Computed volume per atom, density and minimum optical phonon frequency across crystals that contain fluorine

Calculations with CHGNet 0.3.0 in the chgnet package gave the volume per atom, density and minimum optical phonon frequency shown here. The set covers 16 crystals that contain fluorine. Mean atomic mass is a property of the formula, not an output of the calculations.

```
crystal           structure  volume per atom (Å³)  density (g/cm³)  mean atomic mass (u)  min. optical phonon at Γ (cm⁻¹)
LiF                wurtzite                  10.6            2.031                  13.0                              118
MgF2                 rutile                  11.3            3.051                  20.8                               88
TiF2               fluorite                  11.6            4.080                  28.6                              204
MgCoF4                 Cmmm                  11.8            3.741                  26.5                               71
CoNiF4                 Cmmm                  11.9            4.521                  32.3                               59
Na2FeCoF6              C2/m                  12.2            3.732                  27.5                               51
MnCuF4                 Cmmm                  12.6            4.282                  32.4                             -235
NiSnPF               P4/mmm                  17.0            5.562                  56.8                             -236
Cs2NiAuF6             Fm-3m                  17.0            6.211                  63.5                              -52
CuSnPF               P4/mmm                  18.2            5.310                  58.1                             -267
MnInF4                P-43m                  18.9            3.598                  41.0                              -72
ZnSnPF               P4/mmm                  19.1            5.080                  58.5                             -257
In2CdF4              I4/mmm                  19.3            5.143                  59.7                              -60
CsRbVF6               F-43m                  20.2            3.503                  42.6                             -123
Cs2SiF6               Fm-3m                  20.4            3.697                  45.3                               63
CsPbF3     cubic perovskite                  23.7            5.564                  79.4                             -105
```

A higher mean atomic mass usually goes with a lower minimum optical phonon frequency in this table. Compare Cs2NiAuF6 and MnCuF4. Cs2NiAuF6 has the higher mean atomic mass, 63.5 u against 32.4 u. Its minimum optical phonon frequency, -52 cm⁻¹, is still higher than the -235 cm⁻¹ of MnCuF4. Of all entries, TiF2 shows the highest minimum optical phonon frequency, 204 cm⁻¹. At the other end is CuSnPF, with -267 cm⁻¹.

Negative entries in the table are imaginary frequencies. Such a mode shows that the structure is not stable as given.